Here 8 point defects in crystals that contain oxygen appear with their maximum atomic spin moment and gap between filled and empty levels, each computed with WC using GPAW 26.7.0. A relaxation with PBEsol provides the crystal structures used here.

```
crystal  crystal structure                             defect  max. spin moment of an atom (μB)  gap between filled and empty levels (eV)
CsAlO2               Fd-3m         Zn-doped, cell of 32 atoms                             0.084                                       0.0
NaCoO2                R-3m       Na vacancy, cell of 27 atoms                             0.125                                       0.0
ZrHfO4              P2_1/m                            12.5% N                             0.221                                       0.3
WMoO6               P4/nmm          N-doped, cell of 32 atoms                             0.227                                       0.0
HfO2                P2_1/c                            12.5% N                             0.228                                       0.0
AlInO3                 R32                            16.7% N                             0.262                                       0.3
TiO2                  Pbcn          N-doped, cell of 24 atoms                             0.264                                       0.7
MgTiO3                   –  As-doped, sheet, cell of 30 atoms                             0.291                                       0.8
```

The table shows a tendency for the gap between filled and empty levels to increase with the maximum atomic spin moment. HfO2 with 12.5% N and ZrHfO4 with 12.5% N go against this tendency: HfO2 with 12.5% N has the larger maximum atomic spin moment (0.228 μB against 0.221 μB), yet its gap between filled and empty levels is smaller (0.0 eV against 0.3 eV). Of all entries, As-doped MgTiO3 reaches the largest maximum atomic spin moment (0.291 μB), while Zn-doped CsAlO2 stays at the smallest (0.084 μB). AlInO3 with 16.7% N and N-doped TiO2 have nearly the same maximum atomic spin moment (0.262 μB and 0.264 μB) but clearly different gaps between filled and empty levels (0.3 eV and 0.7 eV).